Results for crystals of space group R-3m: volume per atom, c-axis lattice thermal conductivity at 300 K and minimum optical phonon frequency

We start with 13 crystals of space group R-3m. Their volume per atom, c-axis lattice thermal conductivity at 300 K and minimum optical phonon frequency were calculated with PBEsol in GPAW 26.7.0, and the table shows the results.

| crystal | volume per atom (Å³) | c-axis lattice thermal conductivity at 300 K (W/(m K)) | min. optical phonon at Γ (cm⁻¹) |
|---|---|---|---|
| RbLaS2 | 29.8 | 1.87 | 68.84 |
| NaInS2 | 20.7 | 1.71 | 123.06 |
| CdCN2 | 12.9 | 7.77 | 192.73 |
| Ca2PCl | 24.6 | 1.56 | 95.76 |
| B6P | 8.7 | 181.59 | 323.49 |
| Sr2AsBr | 32.1 | 1.04 | 66.15 |
| Ba2PBr | 36.2 | 1.10 | 67.09 |
| B | 7.1 | 167.55 | 488.72 |
| NaInSe2 | 23.7 | 1.04 | 94.20 |
| CsLaSe2 | 35.0 | 1.35 | 53.31 |
| KLaS2 | 28.1 | 1.89 | 95.54 |
| RbYS2 | 26.4 | 3.08 | 78.32 |
| RbScS2 | 23.5 | 3.61 | 87.92 |

The series RbScS2 3.61 W/(m K), RbYS2 3.08 W/(m K), RbLaS2 1.87 W/(m K) shows a group trend: as the element that changes moves down its group, the c-axis lattice thermal conductivity at 300 K drops step by step. As a rule, though not without exceptions, the crystals whose c-axis lattice thermal conductivity at 300 K is higher have a smaller volume per atom. Not every pair follows this pattern. Compare RbLaS2 and NaInSe2: RbLaS2 has the higher c-axis lattice thermal conductivity at 300 K, 1.87 W/(m K) to 1.04 W/(m K), and still its volume per atom, 29.8 Å³, is larger than the 23.7 Å³ of NaInSe2. Comparing RbYS2 with NaInS2 gives another counterexample. The c-axis lattice thermal conductivity at 300 K of RbYS2, at 3.08 W/(m K), is higher than the 1.71 W/(m K) of NaInS2, whereas its volume per atom, at 26.4 Å³, is larger than the 20.7 Å³ found for NaInS2.